## Table of density of states near the Fermi level, substitution energy, change in volume per atom and maximum atomic spin moment for point defects in crystals that contain cobalt

Listed below are 7 point defects in crystals that contain cobalt with their density of states near the Fermi level, substitution energy, change in volume per atom and maximum atomic spin moment. All values were computed with r2SCAN using the unnamed plane-wave code.

| crystal | crystal structure | defect | DOS within 0.4 eV of the Fermi level (states/eV per atom) | substitution energy (eV) | change in volume (%) | max. spin moment of an atom (μB) |
|---|---|---|---|---|---|---|
| Co3W | P6_3/mmc | Ti-doped, cell of 24 atoms | 0.580 | -1.190 | -0.7 | 0.7 |
| MnCo2Ge | Heusler | Al-doped, cell of 32 atoms | 0.412 | -0.489 | -0.2 | 3.2 |
| FeCo3 | P4/mmm | Ni-doped, cell of 32 atoms | 0.733 | 0.115 | 0.0 | 2.9 |
| Co2Si | Pnma | Ni-doped, cell of 24 atoms | 0.606 | -0.351 | 0.2 | 1.1 |
| MnCo2Si | Heusler | As-doped, cell of 32 atoms | 0.291 | 1.093 | 1.0 | 3.2 |
| HfCo2Sn | Heusler | Pd-doped, cell of 32 atoms | 0.167 | -0.398 | 1.6 | 1.3 |
| Co | fcc | Ca-doped, cell of 27 atoms | 0.730 | 2.954 | 4.1 | 2.0 |

No crystal in the table exceeds the change in volume per atom of Ca-doped Co, which is 4.1 %. None falls below that of Ti-doped Co3W, which is -0.7 %. A larger change in volume per atom generally goes with a higher substitution energy. Pd-doped HfCo2Sn and Ni-doped FeCo3 depart from this. Pd-doped HfCo2Sn has the larger change in volume per atom (1.6 % against 0.0 %), yet its substitution energy is lower (-0.398 eV against 0.115 eV). The defects carry no charge. Atoms removed or added are exchanged with the pure elements.